Calculated band gap, formation energy and volume per atom of crystals of space group R3m that contain carbon

For this exercise I calculated the band gap, formation energy and volume per atom of 7 crystals of space group R3m that contain carbon with LDA, running VASP, and collected the results in the table below. I did not calculate the mean atomic mass. It comes directly from the chemical formula.

```
crystal,band gap (eV),formation energy (eV/atom),volume per atom (Å³),mean atomic mass (u)
TaSbC2,0.777,0.679,18.153,81.7
NbSbC2,0.347,0.777,18.084,59.7
VSbC2,0.150,0.849,16.035,49.2
Al4SiC2,0.000,0.189,13.537,22.9
TiSiC2,1.214,-0.071,11.386,25.0
Hf2Ti2C3N,0.000,-1.274,10.715,62.8
TiSi4C5,1.077,-0.181,10.674,22.0
```

The mean atomic mass and band gap columns show no clear relation to each other. I split the table into the 3 crystals that contain titanium and the remaining ones. Their mean band gaps are 0.764 eV and 0.319 eV.